In the table that follows, 17 crystals of space group Imm2 that contain oxygen are listed together with their shear modulus, density and Debye temperature, as calculated with rigid-ion Morse in LAMMPS 22 Jul 2025.

| crystal | shear modulus (GPa) | density (g/cm³) | elastic Debye temperature (K) |
|---|---|---|---|
| SiGe2SnO8 | 75 | 6.0 | 558.95 |
| Zn2NiO3 | 37 | 5.6 | 378.58 |
| Zn2CoO3 | 36 | 5.6 | 375.57 |
| TiZn2Ni2SiO8 | 86 | 5.4 | 618.22 |
| MgZn6O7 | 37 | 5.3 | 388.21 |
| BaMgMnO3 | 46 | 5.2 | 406.90 |
| MnZn2O3 | 30 | 5.2 | 351.04 |
| CaZn6O7 | 29 | 5.2 | 340.62 |
| Mg4Zn3O7 | 106 | 5.2 | 711.33 |
| SrCaZr2O6 | 89 | 4.9 | 589.26 |
| Ti2SiGeO8 | 138 | 4.6 | 846.34 |
| Mg3Zn4O7 | 34 | 4.5 | 409.28 |
| MgCo2O3 | 32 | 4.4 | 396.58 |
| SrSc2TiO6 | 61 | 4.3 | 541.01 |
| Mg2Co3O5 | 32 | 4.2 | 402.25 |
| Si3Sn2O10 | 17 | 1.9 | 325.54 |
| Si3Ge2O10 | 26 | 1.8 | 437.66 |

Crystals with a higher Debye temperature tend to have a higher shear modulus as well. Comparison of Si3Ge2O10 with Zn2NiO3 shows a departure from this pattern. The Debye temperature of Si3Ge2O10 is higher (437.66 K compared with 378.58 K), whereas its shear modulus is lower (26 GPa compared with 37 GPa).

Calculations of this kind do not show whether all of these crystals can be made, and some of them exist only on paper.